Density of states near the Fermi level, density, band gap and volume per atom of crystals of space group Cmcm that contain oxygen

The table below lists density of states near the Fermi level, density, band gap and volume per atom for 8 crystals of space group Cmcm that contain oxygen, all calculated with PBEsol in VASP.

| crystal | DOS within 0.2 eV of the Fermi level (states/eV per atom) | density (g/cm³) | band gap (eV) | volume per atom (Å³) |
|---|---|---|---|---|
| RuPbO3 | 0.5 | 9.734 | 0.000 | 12.2 |
| BaCuO2 | 0.2 | 5.908 | 0.000 | 16.4 |
| CaRuO3 | 0.7 | 5.745 | 0.000 | 10.9 |
| SrNiO2 | 0.4 | 5.414 | 0.000 | 13.7 |
| SrCuO2 | 0.2 | 5.395 | 0.000 | 14.1 |
| FeHO2 | 0.6 | 4.517 | 0.000 | 8.2 |
| MnHO2 | 0.4 | 4.225 | 0.000 | 8.6 |
| VHO2 | 0.6 | 4.143 | 0.000 | 8.4 |

Density of states near the Fermi level and volume per atom tend to move in opposite directions here: where the density of states near the Fermi level is higher, the volume per atom is mostly smaller. Not every pair follows it. For RuPbO3 the density of states near the Fermi level is 0.5 states/eV per atom and for MnHO2 it is 0.4 states/eV per atom, but the volume per atom of RuPbO3 (12.2 Å³) is larger than that of MnHO2 (8.6 Å³). The 3 crystals that contain hydrogen have a mean volume per atom of 8.4 Å³. For the others the mean is 13.5 Å³.